Computed electron affinity and minimum direct gap for films that contain zinc

The table below lists the electron affinity and minimum direct gap of 7 films that contain zinc, which I calculated with PBEsol in CP2K. All calculations used structures that had previously been relaxed with HSE06.

| crystal | crystal structure | film | electron affinity (eV) | minimum direct gap (eV) |
|---|---|---|---|---|
| Sr2ZnBiP(010) | P2_1/m | 4.5 Å | 2.95 | 1.2 |
| SrZnO2(010) | Pnma | 5.0 Å | 2.97 | 1.1 |
| TaZn2N3(100) | Cmc2_1 | 9.7 Å | 3.42 | 2.6 |
| ZnAl4As4Se(11-20) | R3m | 4.0 Å | 3.56 | 2.0 |
| MgZn2P2(11-20) | P-3m1 | 3.9 Å | 3.90 | 1.3 |
| ZnCd4Te4Se(100) | I-4m2 | 6.7 Å | 3.90 | 1.3 |
| Zn2GeSnAs4(100) | I-4 | 14.4 Å | 4.37 | 0.6 |

For these crystals, knowing the minimum direct gap says little about the electron affinity. The minimum direct gap ranges from 0.6 eV for Zn2GeSnAs4(100) to 2.6 eV for TaZn2N3(100).